# Calculated surface energy and mean nearest-neighbour distance of films with (0001) faces

The calculations covered 10 films with (0001) faces. They were done in MACE with MACE-MPA-0+D3(BJ). The table records the surface energy and mean nearest-neighbour distance for each.

```
crystal         crystal structure    film  surface energy (J/m²)  mean nearest-neighbour distance (Å)
GeO2(0001)                 P3_221  11.4 Å                   0.76                                1.753
LiNbO3(0001)                  R-3  18.9 Å                   0.70                                1.943
ZnSnO3(0001)                  R-3   9.5 Å                   0.82                                1.992
GaInO3(0001)                  R-3  18.8 Å                   1.55                                1.995
Sc2O3(0001)                  R-3c   9.4 Å                   1.73                                2.030
In2O3(0001)                  R-3c  12.1 Å                   1.47                                2.103
GeS2(0001)                 P3_221   9.2 Å                   0.61                                2.169
NaMo3Se3(0001)             P6_3/m  11.2 Å                   1.25                                2.663
YbMg2Sb2(0001)              P-3m1  22.2 Å                   0.82                                2.877
Na3Sb(0001)              P6_3/mmc  14.2 Å                   0.41                                3.066
```

The surface energy was highest for Sc2O3(0001) (1.73 J/m²) and lowest for Na3Sb(0001) (0.41 J/m²). No clear pattern connected mean nearest-neighbour distance with surface energy among these crystals. By mean nearest-neighbour distance, ZnSnO3(0001) and GaInO3(0001) were almost twins, with 1.992 Å and 1.995 Å. By surface energy they were not, with 0.82 J/m² and 1.55 J/m². The 6 crystals that contain oxygen had a mean surface energy of 1.17 J/m². The others averaged 0.77 J/m².